Calculations with PET-MAD-S 1.6 in UPET 0.3.1 give the distance to the site's neighbours and change in volume per atom of the 10 point defects in crystals that contain tellurium shown in the table.

| crystal | crystal structure | defect | mean distance to neighbours (Å) | change in volume (%) |
|---|---|---|---|---|
| FeTe2 | Pnnm | S-doped, cell of 24 atoms | 2.41 | -2.14 |
| Te | P4/mmm | 6.25% Se | 3.18 | -0.30 |
| ThGeTe | I4/mmm | P-doped, cell of 30 atoms | 3.43 | -1.57 |
| BaTeSe | Cc | 12.5% Cl | 3.13 | -1.93 |
| Ge4Sn3Te6Se | Cm | Ga-doped, cell of 42 atoms | 3.09 | -0.32 |
| GaBiTeO6 | P312 | Ge-doped, cell of 54 atoms | 1.90 | 0.18 |
| PdTe2 | CdI2 type | 11.1% Mo, −1% biaxial strain in the (0001) plane | 2.73 | 2.47 |
| InTe | I4/mmm | 6.25% P, +1% biaxial strain in the (001) plane | 2.83 | -1.23 |
| ZnTe | P6_222 | 16.7% Bi | 2.76 | 0.78 |
| GaInTe2 | R-3m | Sn-doped, cell of 28 atoms | 3.10 | 2.08 |

Plotting the distance to the site's neighbours against the change in volume per atom for these entries gives no recognizable trend. Of all entries, PdTe2 with 11.1% Mo has the largest change in volume per atom (2.47 %) and S-doped FeTe2 the smallest (-2.14 %).